Point defects in crystals that contain sulfur: outward shift of the neighbours, defect formation energy and maximum shift of a host atom

This entry recorded the outward shift of the neighbours, defect formation energy and maximum shift of a host atom of 15 point defects in crystals that contain sulfur. All values were calculated at the r2SCAN+D3(BJ) level with VASP 6.6.1.

| crystal | crystal structure | defect | mean outward shift of neighbours (Å) | defect formation energy (eV) | max. shift of a host atom (Å) |
|---|---|---|---|---|---|
| NbWS4 | Pmma | W vacancy, cell of 23 atoms | 0.14 | 4.825 | 0.7 |
| W2Se3S | P-6m2 | Se-on-S antisite, cell of 36 atoms | 0.04 | 0.458 | 0.0 |
| Bi3Sb3Se4S2 | P3m1 | Se vacancy (site 1 of 4), cell of 35 atoms | -0.17 | 1.468 | 0.4 |
| Hf3SeS5 | P3m1 | S vacancy (site 2 of 5), cell of 35 atoms | 0.07 | 4.705 | 0.1 |
| WSeS | Pm | S vacancy (site 1 of 4), cell of 23 atoms | -0.04 | 3.837 | 0.1 |
| TiSn2Se2S4 | P3m1 | Se vacancy (next to 3 Ti), cell of 35 atoms | 0.26 | 2.286 | 0.3 |
| WMoSe2S2 | Cm | Se vacancy (site 2 of 4), cell of 23 atoms | -0.05 | 3.095 | 0.1 |
| Hg2SO4 | P2/c | O vacancy (site 1 of 2), cell of 27 atoms | -0.32 | 2.578 | 1.2 |
| Bi2Sb2Te3S3 | R3m | Bi vacancy (next to 6 S), cell of 29 atoms | 0.28 | 2.564 | 1.0 |
| TaWMo2S8 | P3m1 | Ta-on-Mo antisite (site 1 of 2), cell of 36 atoms | 0.03 | -0.613 | 0.0 |
| WMoSeS3 | P3m1 | Se-on-Mo antisite (next to 6 S), cell of 36 atoms | 0.13 | 6.292 | 0.2 |
| WMoTeS3 | P3m1 | Te-on-Mo antisite, cell of 24 atoms | 0.22 | 5.075 | 0.3 |
| PtSeS | P3m1 | Pt vacancy (next to 6 S), cell of 35 atoms | 0.12 | 4.568 | 0.4 |
| Mo4Se7S | P3m1 | Mo vacancy (site 2 of 4), cell of 35 atoms | 0.00 | 5.736 | 0.0 |
| Zr2Pt3Se7S3 | P3m1 | Zr vacancy (next to 6 Se), cell of 44 atoms | -0.05 | 8.113 | 0.2 |

No crystal in the table exceeded the Bi vacancy in Bi2Sb2Te3S3 in outward shift of the neighbours, which came to 0.28 Å, and none fell below the O vacancy in Hg2SO4, at -0.32 Å. The maximum shift of a host atom of a crystal here gave no useful indication of its outward shift of the neighbours.

All defects were neutral. Their energies referred to atoms exchanged with the pure elements.